A computational survey of effective hole mass, band gap and effective electron mass in crystals of space group R3m

The table gives the effective hole mass, band gap and effective electron mass of 8 crystals of space group R3m, all of which I computed at the PBE level using VASP 6.6.1.

| crystal | hole mass (mₑ) | band gap (eV) | electron mass (mₑ) |
|---|---|---|---|
| AlGa4N5 | 0.4 | 1.87 | 0.17 |
| Al2Ga3As3P2 | 0.2 | 0.92 | 0.07 |
| VGaC2 | 1.0 | 0.51 | 0.58 |
| Mg2Zn5CdTe8 | 0.3 | 0.91 | 0.09 |
| ZrSi6C7 | 0.9 | 0.89 | 0.85 |
| SnC | 0.2 | 0.68 | 0.07 |
| Zn2Pb2Te3Se | 0.6 | 0.78 | 0.46 |
| CaMg2HgSe4 | 0.5 | 0.62 | 0.31 |

As a rule, though not without exceptions, the crystals with a larger effective electron mass are also those whose effective hole mass is larger. An exception: ZrSi6C7 has a larger effective electron mass than VGaC2 (0.85 mₑ against 0.58 mₑ), yet its effective hole mass of 0.9 mₑ is smaller than the 1.0 mₑ of VGaC2.

Band gaps calculated with PBE are usually smaller than measured ones.